**Density of states near the Fermi level and work function of films with (100) faces**

Below are the density of states near the Fermi level and work function for 7 films with (100) faces. I computed every value with BLYP in VASP. The structures are not relaxed at this level. I took them from an r2SCAN relaxation done beforehand.

```
crystal        crystal structure    film  DOS within 0.2 eV of the Fermi level (states/eV per atom)  work function (eV)
VWN2(100)                   Imm2   7.0 Å                                                        0.5                4.28
WMoC(100)                 Pca2_1  12.1 Å                                                        0.6                3.98
W2MoSi6(100)                Fmmm   9.1 Å                                                        0.5                3.92
SrAuSi3(100)                I4mm   4.4 Å                                                        0.5                3.69
Al6CuRu2(100)               C2/m  16.7 Å                                                        0.3                3.58
KHg2(100)                   Imma  10.2 Å                                                        0.5                2.75
LaInO(100)                P4/nmm  10.1 Å                                                        0.3                2.01
```

As a rough rule, a larger work function comes with a higher density of states near the Fermi level in these crystals. One exception is VWN2(100): its work function is larger than that of WMoC(100) (4.28 eV against 3.98 eV), yet its density of states near the Fermi level is lower (0.5 states/eV per atom against 0.6 states/eV per atom). The work function runs from 2.01 eV for LaInO(100) up to 4.28 eV for VWN2(100). I split the table: the 3 crystals that contain tungsten average 4.06 eV in work function, the remaining ones 3.01 eV.